The following table summarizes calculated formation energy, density and volume per atom for 9 crystals of four elements. The calculations employed PET-OMat-S as implemented in UPET. Unlike the other columns, the mean atomic mass is determined by the formula alone and not by the calculations.

```
crystal     structure  formation energy (eV/atom)  mean atomic mass (u)  density (g/cm³)  volume per atom (Å³)
Ni2PdPtSi2       P3m1                       -0.47                 79.18              9.8                13.447
Si8GeSnC2          Cm                        0.31                 36.67              3.4                17.694
Al3Ga3AsP5         P1                       -0.50                 43.33              3.4                21.304
Cs2LiYCl6       Fm-3m                       -2.32                 57.44              3.2                29.923
HfNiSi2Ge2         C2                       -0.08                 73.10              7.7                15.715
AlGaInAs3          Pm                       -0.33                 72.72              4.7                25.551
AlGa2Sb2P        Imm2                       -0.21                 73.49              4.6                26.722
CdCu2GeSe4      I-42m                       -0.34                 78.50              5.5                23.877
Mn2GaCoN       P4/mmm                       -0.30                 50.51              7.8                10.752
```

With some exceptions, the crystals with a higher density show a smaller volume per atom. A counterexample is given by AlGaInAs3 and Si8GeSnC2. With a density of 4.7 g/cm³, AlGaInAs3 exceeds Si8GeSnC2 (3.4 g/cm³) in this respect, but its volume per atom, 25.551 Å³, is larger than the 17.694 Å³ found for Si8GeSnC2. For AlGaInAs3 the mean atomic mass is 72.72 u, whereas for Si8GeSnC2 it is 36.67 u. This difference outweighs the larger volume per atom of AlGaInAs3, which is consequently the denser crystal. The volume per atom ranges from 10.752 Å³ for Mn2GaCoN to 29.923 Å³ for Cs2LiYCl6.

The present calculations do not address whether each of these crystals can be prepared, and certain of them are purely hypothetical.